# Estimated Vickers hardness and bulk modulus in elemental crystals

Here we compare estimated Vickers hardness and bulk modulus for 10 elemental crystals. The values come from calculations with PBEsol, run in GPAW.

| crystal | estimated Vickers hardness (GPa) | bulk modulus (GPa) |
|---|---|---|
| C (P4_32_12) | 76.08 | 420.5 |
| C (diamond) | 79.64 | 451.1 |
| Ge (R-3) | 6.46 | 65.0 |
| C (R-3) | 75.95 | 389.3 |
| Si (Cmcm) | 6.98 | 81.5 |
| Si (P6_3/mmc) | 9.10 | 93.7 |
| C (Ia-3) | 81.06 | 411.4 |
| C (P6_3/mmc) | 80.86 | 451.6 |
| Si (diamond) | 9.24 | 93.6 |
| Ge (P4_32_12) | 7.11 | 60.0 |

There is a tendency here. Crystals with a higher estimated Vickers hardness mostly show a higher bulk modulus too. C (Ia-3) goes against this. Its estimated Vickers hardness is higher than that of C (diamond), 81.06 GPa against 79.64 GPa. Yet its bulk modulus is lower: 411.4 GPa against 451.1 GPa. The highest bulk modulus belongs to C (P6_3/mmc) (451.6 GPa). The lowest bulk modulus belongs to Ge (P4_32_12) (60.0 GPa).